Tabulated minimum optical phonon frequency, Grüneisen parameter and Debye temperature for crystals that contain antimony

Collected below are the minimum optical phonon frequency, Grüneisen parameter and Debye temperature of 14 crystals that contain antimony, obtained from PET-OMAD-S calculations carried out with UPET.

| crystal | min. optical phonon at Γ (cm⁻¹) | Grüneisen parameter at 300 K | elastic Debye temperature (K) |
|---|---|---|---|
| BeSnSb2 (I-42d) | 55.9 | 0.90 | 235 |
| Ga3Sb2As (I-4m2) | 53.1 | 0.66 | 259 |
| NbCoSb (half-Heusler) | 192.3 | 2.34 | 300 |
| TiRhSb (half-Heusler) | 205.0 | 1.77 | 319 |
| TaRuSb (half-Heusler) | 155.6 | 1.23 | 279 |
| Al4SbAs3 (P3m1) | 46.0 | 0.45 | 326 |
| MgCuSb (half-Heusler) | 159.7 | 1.79 | 306 |
| KSnSb (P6_3mc) | 32.4 | 1.45 | 172 |
| Al2GaSb2As (I-4m2) | 56.4 | 0.56 | 283 |
| In4SbAs3 (P3m1) | 29.6 | 0.48 | 211 |
| InAlSb2 (P3m1) | 39.7 | 0.23 | 220 |
| ScPdSb (half-Heusler) | 166.4 | 1.61 | 298 |
| CoSbS (P2_13) | 109.9 | 1.47 | 448 |
| Li3Sb (P6_3/mmc) | 51.8 | 1.47 | 335 |

The Grüneisen parameter ranges from 0.23 for InAlSb2 to 2.34 for NbCoSb. Where the minimum optical phonon frequency is higher, the Grüneisen parameter is usually larger too.

A comparison of Al2GaSb2As with KSnSb runs the other way. With 56.4 cm⁻¹ against 32.4 cm⁻¹, the minimum optical phonon frequency of Al2GaSb2As is higher, while its Grüneisen parameter, 0.56 against 1.45, is smaller. Of the crystals listed, 3 contain aluminium. Their mean Grüneisen parameter is 0.41, against 1.38 for the remainder.